Density of states near the Fermi level and work function for a set of films that contain cobalt

The table below lists 20 films that contain cobalt with their density of states near the Fermi level and work function, all calculated with PBE in CP2K 2026.2. Before these calculations, all structures were relaxed with PBEsol.

| crystal | crystal structure | film | DOS within 0.2 eV of the Fermi level (states/eV per atom) | work function (eV) |
|---|---|---|---|---|
| TaCo3(111) | Cu3Au type | 4.1 Å | 1.88 | 4.7 |
| Ti2Al3Co5(110) | – | 10 Å, Ti at the surface | 0.98 | 4.7 |
| CoSn(10-10) | P6/mmm | 7.5 Å | 0.97 | 4.2 |
| CoNi2Mo3(110) | – | 11 Å, Co at the surface | 0.89 | 3.6 |
| CoWSi(100) | Pnma | 12.0 Å | 0.85 | 4.8 |
| BaCo2As2(101) | I4/mmm | 11.0 Å | 0.81 | 4.0 |
| CoW2B2(100) | Immm | 4.7 Å | 0.81 | 4.6 |
| Al3CoNi2(100) | Cmmm | 4.0 Å | 0.80 | 4.9 |
| CoAgSn2(100) | Pmn2_1 | 3.9 Å | 0.75 | 3.9 |
| CoNiMoSi3(11-20) | R3m | 5.7 Å | 0.73 | 4.4 |
| CoPdGe2(100) | P2_1 | 9.5 Å | 0.73 | 4.6 |
| Al2CoPt(010) | Pmc2_1 | 5.2 Å | 0.63 | 4.3 |
| Al2CoNi(110) | P4/mmm | 8.0 Å | 0.61 | 5.0 |
| CoPtO2(11-20) | R-3m | 5.6 Å | 0.60 | 4.8 |
| Al5CoNi(010) | Cm | 7.0 Å | 0.59 | 4.2 |
| CoPtSi2(001) | P2_1 | 9.4 Å | 0.58 | 5.1 |
| AlCo(110) | CsCl type | 12.0 Å | 0.51 | 5.0 |
| Co4AsP3(001) | – | 11 Å, As at the surface | 0.46 | 4.7 |
| LiCo2CuSi4(010) | – | 11 Å, Li at the surface | 0.41 | 2.5 |
| Al2CoCu(100) | Pmn2_1 | 8.3 Å | 0.38 | 4.8 |

Of all the crystals listed, CoPtSi2(001) has the largest work function at 5.1 eV, while LiCo2CuSi4(010) has the smallest at 2.5 eV. For this set of crystals, knowing the density of states near the Fermi level tells us little about the work function.